# Crystals that contain indium compared by density, effective hole mass and volume per atom

For a first look at crystals that contain indium, the table shows the density, effective hole mass and volume per atom of 9 of them, as calculated with r2SCAN in VASP 6.6.1.

| crystal | structure | density (g/cm³) | hole mass (mₑ) | volume per atom (Å³) |
|---|---|---|---|---|
| AlInAg2Te4 | P222_1 | 5.567 | 0.24 | 32.359 |
| Al3Ga2InSb6 | Pm | 4.883 | 0.14 | 30.204 |
| Ga3In3As5P | Pmm2 | 5.296 | 0.08 | 25.064 |
| Ga2InAsP2 | P3m1 | 4.724 | 0.17 | 22.916 |
| Ga3InS6 | P1 | 3.748 | 0.94 | 22.876 |
| Ga3InAsP3 | Cm | 4.609 | 0.20 | 22.149 |
| K3InF6 | Fm-3m | 3.090 | 2.10 | 18.599 |
| ScInN2 | Pmn2_1 | 5.174 | 1.08 | 15.068 |
| Al2InN3 | Cmc2_1 | 4.900 | 0.67 | 11.905 |

Of all the crystals in the table, K3InF6 has the largest effective hole mass, 2.10 mₑ, and Ga3In3As5P has the smallest, 0.08 mₑ. The volume per atom and the effective hole mass tend to move in opposite directions: where the volume per atom is larger, the effective hole mass is mostly smaller. The trend is not followed by AlInAg2Te4 and Ga3In3As5P. The volume per atom of AlInAg2Te4 is larger (32.359 Å³, against 25.064 Å³ for Ga3In3As5P), while the effective hole mass of AlInAg2Te4, at 0.24 mₑ, is larger than the 0.08 mₑ of Ga3In3As5P. A further exception shows up when we compare K3InF6 with Al2InN3. Even though K3InF6 has the larger volume per atom of the two (18.599 Å³ versus 11.905 Å³), the effective hole mass of K3InF6 is larger, with 2.10 mₑ while Al2InN3 reaches 0.67 mₑ. We can split the table into two groups: 5 crystals that contain gallium, with a mean effective hole mass of 0.31 mₑ, and the rest, with a mean of 1.02 mₑ.